# Calculated mean nearest-neighbour distance, density and density of states near the Fermi level for crystals of space group P4/mmm

I ran PBE calculations in VASP on 6 crystals of space group P4/mmm, and the table below collects their mean nearest-neighbour distance, density and density of states near the Fermi level. Unlike the other columns, the mean atomic mass follows from the formula alone.

| crystal | mean nearest-neighbour distance (Å) | density (g/cm³) | mean atomic mass (u) | DOS within 0.2 eV of the Fermi level (states/eV per atom) |
|---|---|---|---|---|
| BaAl4Si3 | 2.689 | 3.144 | 41.19 | 0.39 |
| Ti2PN | 2.330 | 4.601 | 35.18 | 0.58 |
| Zn2TeSe | 2.784 | 6.428 | 84.33 | 0.42 |
| NbSn2BiO6 | 2.241 | 6.855 | 63.53 | 0.23 |
| ZnAlPt6 | 2.762 | 17.372 | 157.86 | 0.75 |
| TaNbPt6 | 2.818 | 18.777 | 180.54 | 1.30 |

The mean atomic mass and the mean nearest-neighbour distance tend to rise together in this table. Compare NbSn2BiO6 with BaAl4Si3: NbSn2BiO6 has the higher mean atomic mass (63.53 u versus 41.19 u), but a mean nearest-neighbour distance (2.241 Å) that is smaller than that of BaAl4Si3 (2.689 Å). TaNbPt6 has the largest mean nearest-neighbour distance here (2.818 Å), while NbSn2BiO6 has the smallest (2.241 Å).